For 13 point defects in crystals that contain copper, we calculated distance to the site's neighbours and density of states near the Fermi level with PBEsol, using VASP. The results are given in the following table.

```
crystal   crystal structure                                             defect  mean distance to neighbours (Å)  DOS within 0.4 eV of the Fermi level (states/eV per atom)
AlCuAg                 Imm2                                             20% Cd                            2.877                                                       0.23
KCu4S3               P4/mmm                         Se-doped, cell of 32 atoms                            2.411                                                       0.50
AlNi6Cu              P4/mmm                         Pd-doped, cell of 32 atoms                            2.511                                                       1.14
CoCuSn2               P-3m1                                             25% Zn                            2.678                                                       0.55
CuO                       –                                    5.56% Bi, sheet                            2.209                                                       0.41
Al2NiCu              P4/mmm                                             25% Pt                            2.573                                                       0.25
Cu2Sb                P4/nmm                         Bi-doped, cell of 24 atoms                            2.809                                                       0.28
Cu3Sn                  Pmmn                                           12.5% Bi                            2.818                                                       0.26
Al6Cu2Ru              P-3m1                         Pd-doped, cell of 36 atoms                            2.551                                                       0.39
AlCu                   C2/m                                           6.67% Zn                            2.609                                                       0.22
ZnCuS2                 P3m1      25% P, +2% biaxial strain in the (0001) plane                            2.331                                                       0.66
MgCuSb         half-Heusler                         Hg-doped, cell of 24 atoms                            2.838                                                       0.17
Al7Cu                  C2/m  3.57% Si, −3.6% biaxial strain in the (001) plane                            2.743                                                       0.36
```

At the upper end of the density of states near the Fermi level column stands Pd-doped AlNi6Cu with 1.14 states/eV per atom. At the lower end stands Hg-doped MgCuSb with 0.17 states/eV per atom. When the crystals are compared pairwise, the one with the higher density of states near the Fermi level mostly has the smaller distance to the site's neighbours. Not every pair follows the rule. For Pd-doped AlNi6Cu the density of states near the Fermi level is 1.14 states/eV per atom and for CuO with 5.56% Bi it is 0.41 states/eV per atom, yet the distance to the site's neighbours of Pd-doped AlNi6Cu (2.511 Å) is larger than that of CuO with 5.56% Bi (2.209 Å).